## On the bulk modulus, volume per atom and Young's modulus of crystals of three elements

For 6 crystals of three elements, the table gives the bulk modulus, volume per atom and Young's modulus as calculated with PBE in VASP.

```
crystal  structure  bulk modulus (GPa)  volume per atom (Å³)  Young's modulus (GPa)
Cs2NiF6      Fm-3m               16.13                  20.8                     18
Cs2ClF        R-3m               15.63                  35.7                     18
MgHg4S5        R3m               51.19                  26.2                     43
HfSiC2      P6_3mc              163.08                  13.3                    101
PdPtSi       P-62m              196.76                  14.7                    147
TiTaSi2       Cmmm              152.61                  15.3                    189
```

- On the whole, a higher bulk modulus goes with a smaller volume per atom.
- Compare MgHg4S5 and Cs2NiF6: the first has the higher bulk modulus, 51.19 GPa against 16.13 GPa, but its volume per atom is larger, 26.2 Å³ against 20.8 Å³.
- The largest volume per atom in the table belongs to Cs2ClF, the smallest volume per atom to HfSiC2.
- Among the crystals, 3 contain silicon. Their volumes per atom average 14.4 Å³, those of the others 27.6 Å³.